The work function and density of states near the Fermi level of 19 films that contain silicon were calculated with PBE. The program was CP2K. The results are in the table. Structure relaxation was done earlier, with PBEsol.

| crystal | crystal structure | film | work function (eV) | DOS within 0.2 eV of the Fermi level (states/eV per atom) |
|---|---|---|---|---|
| Hf2GaSi(100) | Pmn2_1 | 3.7 Å | 4.0 | 1.11 |
| LaNi2Si(11-20) | R-3m | 6.0 Å | 3.6 | 1.02 |
| YTaSi2(010) | Pmc2_1 | 5.3 Å | 3.5 | 0.86 |
| Zr6SiCN2(0001) | – | 10 Å, Si at the surface | 5.2 | 0.82 |
| TiSi2(001) | Fddd | 8.5 Å | 3.8 | 0.76 |
| NbSi2(0001) | P6_222 | 10.9 Å | 4.2 | 0.75 |
| HfTiSi2(100) | Pmn2_1 | 3.7 Å | 4.2 | 0.69 |
| ZrTiSi2Ge2(100) | C2 | 6.6 Å | 4.2 | 0.57 |
| TiNbSi3Ge(100) | C2 | 8.4 Å | 4.3 | 0.56 |
| Ta2NbSi6(001) | C222 | 19.7 Å | 4.3 | 0.56 |
| ZrTiSi2(010) | Pmn2_1 | 13.4 Å | 2.6 | 0.53 |
| TaWSi4(100) | C2/m | 8.0 Å | 4.4 | 0.53 |
| TiSi(100) | Pnma | 12.9 Å | 2.9 | 0.51 |
| BaPtSi(001) | P2_13 | 9.9 Å | 3.0 | 0.51 |
| HfTiSi4(001) | P2/c | 12.1 Å | 4.8 | 0.47 |
| CoSi2(110) | fluorite | 15.0 Å | 5.0 | 0.46 |
| CoNiSi4(110) | C2/m | 10.8 Å | 5.0 | 0.42 |
| Ba2Si3Ge(010) | Imm2 | 9.4 Å | 2.8 | 0.40 |
| SiGeC(11-20) | P3m1 | 8.3 Å | 4.3 | 0.26 |

Of all the crystals, Hf2GaSi(100) has the highest density of states near the Fermi level. It is 1.11 states/eV per atom. At the other end stands SiGeC(11-20), with 0.26 states/eV per atom. Compare the work function with the density of states near the Fermi level. No clear pattern appears. Take the 4 crystals that contain germanium. Their density of states near the Fermi level is 0.45 states/eV per atom on average. The remaining crystals average 0.67 states/eV per atom.